## Calculated mean nearest-neighbour distance and formation energy of crystals of four elements

Calculations with UPET 0.3.1 at the PET-MAD-S 1.6 level yielded the mean nearest-neighbour distance and formation energy reported below for 14 crystals of four elements.

```json
[
  {"crystal": "K9Te3HF2 (P-3m1)", "mean nearest-neighbour distance (Å)": 2.83, "formation energy (eV/atom)": -1.6103},
  {"crystal": "Li2WGeTe6 (R3)", "mean nearest-neighbour distance (Å)": 2.72, "formation energy (eV/atom)": -0.2307},
  {"crystal": "Al2GaAuSb4 (Cm)", "mean nearest-neighbour distance (Å)": 2.66, "formation energy (eV/atom)": -0.1053},
  {"crystal": "In8SbAsP6 (Cm)", "mean nearest-neighbour distance (Å)": 2.57, "formation energy (eV/atom)": -0.3365},
  {"crystal": "LiBiPCl (Pmn2_1)", "mean nearest-neighbour distance (Å)": 2.55, "formation energy (eV/atom)": -0.9063},
  {"crystal": "AlGa7Sb4As4 (Pm)", "mean nearest-neighbour distance (Å)": 2.52, "formation energy (eV/atom)": -0.3275},
  {"crystal": "Mg3Hg2SeS4 (R3m)", "mean nearest-neighbour distance (Å)": 2.50, "formation energy (eV/atom)": -1.0702},
  {"crystal": "AlGaSbP (P3m1)", "mean nearest-neighbour distance (Å)": 2.45, "formation energy (eV/atom)": -0.2984},
  {"crystal": "Zn6Te3SeS2 (P31m)", "mean nearest-neighbour distance (Å)": 2.44, "formation energy (eV/atom)": -0.7163},
  {"crystal": "RbYCdN2 (Ima2)", "mean nearest-neighbour distance (Å)": 2.44, "formation energy (eV/atom)": -0.3923},
  {"crystal": "GaIn3As2N2 (Pm)", "mean nearest-neighbour distance (Å)": 2.23, "formation energy (eV/atom)": -0.1520},
  {"crystal": "TiInCN (R3m)", "mean nearest-neighbour distance (Å)": 2.21, "formation energy (eV/atom)": -0.2853},
  {"crystal": "Zr2HfAl2N5 (R-3m)", "mean nearest-neighbour distance (Å)": 2.14, "formation energy (eV/atom)": -1.6137},
  {"crystal": "Al2GaInN4 (I-4)", "mean nearest-neighbour distance (Å)": 1.93, "formation energy (eV/atom)": -0.9852}
]
```

In this set of crystals, knowing the formation energy gives little indication of the mean nearest-neighbour distance. The formation energy ranges from -1.6137 eV/atom for Zr2HfAl2N5 to -0.1053 eV/atom for Al2GaAuSb4. The 4 crystals that contain antimony have a mean formation energy of -0.2669 eV/atom, while the remaining ones average -0.7962 eV/atom. The formation energy of K9Te3HF2 (-1.6103 eV/atom) is close to that of Zr2HfAl2N5 (-1.6137 eV/atom), yet the two differ markedly in mean nearest-neighbour distance, with 2.83 Å against 2.14 Å.